The table below lists ionisation energy, band gap and electron affinity for 8 films with (11-20) faces. All values were calculated with rSCAN in VASP. Before the calculations, the structures were relaxed using PBEsol.

| crystal | crystal structure | film | ionisation energy (eV) | band gap (eV) | electron affinity (eV) |
|---|---|---|---|---|---|
| Ge2SnTe2Se(11-20) | P3m1 | 4.2 Å | 4.8 | 0.8 | 3.96 |
| LiAlO2(11-20) | R-3m | 7.0 Å | 6.0 | 3.9 | 2.13 |
| Ga3In2P5(11-20) | R3m | 7.9 Å | 5.6 | 1.5 | 4.07 |
| BiSb(11-20) | R3m | 11.1 Å | 4.5 | 0.2 | 4.34 |
| TlBiS2(11-20) | R-3m | 8.2 Å | 4.9 | 1.7 | 3.20 |
| Al2PN(11-20) | R3m | 8.6 Å | 5.2 | 1.0 | 4.24 |
| Sc3C2F(11-20) | P-3m1 | 6.6 Å | 3.4 | 1.0 | 2.46 |
| Al2O3(11-20) | R-3 | 9.6 Å | 7.7 | 4.2 | 3.47 |

The band gap and the ionisation energy broadly rise together: where the band gap is larger, the ionisation energy is mostly higher. Compare Sc3C2F(11-20) and Ge2SnTe2Se(11-20): the band gap is larger for Sc3C2F(11-20) (1.0 eV against 0.8 eV), while the ionisation energy of Sc3C2F(11-20) is lower (3.4 eV against 4.8 eV).